The following table holds band gaps of 10 crystals that contain magnesium, as computed with PBEsol in FLEUR. We take structures that were relaxed beforehand with r2SCAN, not with the method of these calculations. The mean atomic mass is not a calculated result. It follows directly from the formula.

```
crystal     structure  band gap (eV)  mean atomic mass (u)
Mg2AlAgTe4      I-42m           1.63                 86.73
Mg3HgTe4        P-43m           1.10                 97.99
MgTiN2           R-3m           0.29                 25.05
NaMgP          P4/nmm           1.59                 26.09
YMgAg           P-62m           0.00                 73.69
Mg2ZnCuO4      P4/mmm           0.00                 30.19
Mg3ZnSn2O8       R-3m           1.31                 35.98
Mg4TeSe3        Pm-3m           1.20                 57.72
MgSi             Cmcm           0.00                 26.20
MgCo6P4         P-6m2           0.00                 45.62
```

Among these crystals, 3 contain tellurium. Their band gap averages 1.31 eV, while the rest average 0.46 eV. We find no clear link between the band gap and the mean atomic mass for these crystals.